## Calculated maximum gap near the Fermi level and maximum atomic spin moment of point defects in crystals that contain niobium

The table below lists the maximum gap near the Fermi level and maximum atomic spin moment of 10 point defects in crystals that contain niobium. All values were calculated with PBEsol in VASP.

| crystal | crystal structure | defect | max. gap near the Fermi level (eV) | max. spin moment of an atom (μB) |
|---|---|---|---|---|
| NbVO5 | Cc | 5% N | 0.88 | 0.49 |
| Ta3NbO10 | Amm2 | Nb interstitial, cell of 29 atoms | 2.10 | 0.52 |
| NbBO4 | I4_1/amd | Nb vacancy, cell of 35 atoms | 1.85 | 0.54 |
| K2TaNbO6 | P4/mmm | N-doped, cell of 30 atoms | 0.63 | 0.42 |
| LaNbSi2O8 | I-4m2 | Si vacancy (site 1 of 2), cell of 35 atoms | 2.03 | 0.47 |
| NbSe2Br2 | – | Ti-doped, sheet, cell of 30 atoms | 0.48 | 0.39 |
| TaNbO5 | Pmm2 | 2.5% N | 0.61 | 0.50 |
| YScNb2O8 | P2 | Nb vacancy (4-fold site), cell of 23 atoms | 2.28 | 0.87 |
| Li2TaNbO6 | R3 | Li-on-Nb antisite, cell of 40 atoms | 2.78 | 0.73 |
| NbInSi2O8 | I-4m2 | Si vacancy (site 2 of 2), cell of 35 atoms | 2.62 | 0.62 |

Crystals with a larger maximum atomic spin moment tend to have a larger maximum gap near the Fermi level as well. TaNbO5 with 2.5% N and the Si vacancy in LaNbSi2O8 run against this tendency. TaNbO5 with 2.5% N has the larger maximum atomic spin moment (0.50 μB against 0.47 μB), yet its maximum gap near the Fermi level is smaller (0.61 eV against 2.03 eV). The maximum atomic spin moment ranges from 0.39 μB for Ti-doped NbSe2Br2 to 0.87 μB for the Nb vacancy in YScNb2O8.